Crystals that contain lanthanum compared by net spin moment per atom and band gap

For 9 crystals that contain lanthanum, the net spin moment per atom and band gap listed here come from calculations with r2SCAN, carried out in the unnamed plane-wave code.

```
crystal	structure	net moment per atom (μB)	band gap (eV)
LaCoO3	cubic perovskite	0.30	0.0
LaFe2BiO6	R3	1.00	0.4
Ca2LaRuO6	R-3	0.30	1.2
LaAl2FeO6	I-42m	0.50	1.0
La2TiNiO6	Fm-3m	0.20	2.0
La2MnNiO6	R-3	0.50	1.7
CaLaRu2O6	Fm-3m	0.31	0.0
LaAl2RuO6	R32	0.50	1.1
La2NiSe4	I4/mmm	0.00	0.3
```

The band gap and the net spin moment per atom show no clear connection in this table. Taken as a group, the 3 crystals that contain nickel reach an average band gap of 1.3 eV, whereas the rest average 0.6 eV.